## Table of maximum atomic spin moment, mean nearest-neighbour distance and density for crystals of space group P4/mmm

For 15 crystals of space group P4/mmm, the table gives the maximum atomic spin moment, mean nearest-neighbour distance and density as calculated with PBEsol in Quantum ESPRESSO.

| crystal | max. spin moment of an atom (μB) | mean nearest-neighbour distance (Å) | density (g/cm³) |
|---|---|---|---|
| Mn2Pd5Pt | 3.8 | 2.7250 | 12.1 |
| FePd6Sb | 3.4 | 2.7226 | 11.3 |
| Fe2CoPt5 | 3.2 | 2.6671 | 17.3 |
| MnNi6Pt | 3.0 | 2.4887 | 11.1 |
| MnNi | 2.7 | 2.4783 | 8.6 |
| AlNi6Cu | 0.5 | 2.4690 | 8.6 |
| NiCu | 0.7 | 2.4644 | 9.4 |
| AlCoNi6 | 1.9 | 2.4465 | 8.5 |
| MnCo | 0.8 | 2.4117 | 9.4 |
| MnFe3 | 2.4 | 2.4077 | 8.6 |
| Ir2Pb2O5 | 0.5 | 2.1448 | 11.8 |
| La2HfMnO6 | 2.3 | 2.0994 | 8.0 |
| La2ZrNiO6 | 0.4 | 2.0972 | 6.8 |
| BaTi3O6 | 1.0 | 2.0612 | 5.4 |
| CaCoO2 | 1.7 | 2.0202 | 4.9 |

In the table, Mn2Pd5Pt has the largest maximum atomic spin moment, at 3.8 μB, and La2ZrNiO6 has the smallest maximum atomic spin moment, at 0.4 μB. Crystals with a larger mean nearest-neighbour distance mostly have a larger maximum atomic spin moment as well.

An exception: AlNi6Cu, with a larger mean nearest-neighbour distance than La2HfMnO6 (2.4690 Å against 2.0994 Å), has a maximum atomic spin moment of 0.5 μB, which is smaller than the 2.3 μB of La2HfMnO6. Compare AlNi6Cu and AlCoNi6: mean nearest-neighbour distance 2.4690 Å and 2.4465 Å, maximum atomic spin moment 0.5 μB and 1.9 μB. The first pair is close, the second is not.